# Results for crystals of three elements: minimum optical phonon frequency, Young's modulus, longitudinal speed of sound and elastic constant C33

This table covers 9 crystals of three elements. For each it gives minimum optical phonon frequency, Young's modulus, longitudinal speed of sound and elastic constant C33, as calculated with PBEsol using GPAW.

```json
[
  {"crystal": "TiSi3C4 (P3m1)", "min. optical phonon at Γ (cm⁻¹)": 119.16, "Young's modulus (GPa)": 249.38, "longitudinal speed of sound (km/s)": 9.939, "C33 (GPa)": 409.8},
  {"crystal": "Al2NiRh (P4/mmm)", "min. optical phonon at Γ (cm⁻¹)": 152.91, "Young's modulus (GPa)": 218.42, "longitudinal speed of sound (km/s)": 6.498, "C33 (GPa)": 244.3},
  {"crystal": "TiNbRu2 (P4/mmm)", "min. optical phonon at Γ (cm⁻¹)": 142.47, "Young's modulus (GPa)": 243.52, "longitudinal speed of sound (km/s)": 6.163, "C33 (GPa)": 338.3},
  {"crystal": "Ba2SrSi6 (P-3m1)", "min. optical phonon at Γ (cm⁻¹)": 65.49, "Young's modulus (GPa)": 94.45, "longitudinal speed of sound (km/s)": 5.175, "C33 (GPa)": 71.7},
  {"crystal": "LaAlGa (P-6m2)", "min. optical phonon at Γ (cm⁻¹)": 74.50, "Young's modulus (GPa)": 120.32, "longitudinal speed of sound (km/s)": 4.975, "C33 (GPa)": 81.5},
  {"crystal": "NaGaS2 (I4/mcm)", "min. optical phonon at Γ (cm⁻¹)": 78.92, "Young's modulus (GPa)": 47.12, "longitudinal speed of sound (km/s)": 4.286, "C33 (GPa)": 133.1},
  {"crystal": "InAg2Au (P-3m1)", "min. optical phonon at Γ (cm⁻¹)": 48.07, "Young's modulus (GPa)": 65.27, "longitudinal speed of sound (km/s)": 3.364, "C33 (GPa)": 162.3},
  {"crystal": "HgCdSe2 (P-4m2)", "min. optical phonon at Γ (cm⁻¹)": 27.83, "Young's modulus (GPa)": 40.27, "longitudinal speed of sound (km/s)": 3.235, "C33 (GPa)": 62.5},
  {"crystal": "CaIn2Te4 (I-4)", "min. optical phonon at Γ (cm⁻¹)": 47.56, "Young's modulus (GPa)": 17.73, "longitudinal speed of sound (km/s)": 2.244, "C33 (GPa)": 12.9}
]
```

Most pairs of crystals follow one pattern. The one with the higher longitudinal speed of sound also has the higher minimum optical phonon frequency. Compare Ba2SrSi6 and NaGaS2. The longitudinal speed of sound is higher for Ba2SrSi6 (5.175 km/s) than for NaGaS2 (4.286 km/s). The minimum optical phonon frequency is lower for Ba2SrSi6 (65.49 cm⁻¹) than for NaGaS2 (78.92 cm⁻¹). Of these crystals, Al2NiRh has the highest minimum optical phonon frequency, at 152.91 cm⁻¹. HgCdSe2 has the lowest minimum optical phonon frequency, at 27.83 cm⁻¹.